# Calculated volume per atom and density for crystals of space group P4/mbm

The table lists the volume per atom and density of 8 crystals of space group P4/mbm, calculated with PBE in VASP 6.6.1. Unlike the other columns, the mean atomic mass was derived from the formula rather than calculated.

```
crystal,volume per atom (Å³),mean atomic mass (u),density (g/cm³)
HfBr2F2,17.58,75.26,7.11
In,30.91,114.82,6.17
YNbN3,12.49,44.77,5.95
Cd3Te2,33.34,118.49,5.90
Al3Ni2,13.31,39.67,4.95
Mg2SiN2,10.28,20.94,3.38
Si,17.18,28.09,2.71
Be3H2,6.39,5.81,1.51
```

The calculations placed HfBr2F2 at the top of the range in density, with 7.11 g/cm³, and Be3H2 at the bottom, with 1.51 g/cm³. In general, a higher mean atomic mass went together with a higher density, although not in every case. Against this tendency, the mean atomic mass of Cd3Te2 (118.49 u) exceeded that of HfBr2F2 (75.26 u), while the density of Cd3Te2, at 5.90 g/cm³, was lower than that of HfBr2F2, at 7.11 g/cm³. The lower density of Cd3Te2 compared with HfBr2F2, despite its heavier atoms, followed from its larger volume per atom, 33.34 Å³ against 17.58 Å³. Density equals mean atomic mass over volume per atom, so the larger volume more than offset the heavier atoms.

PBE usually gives volumes slightly larger than measured, and therefore densities slightly too low.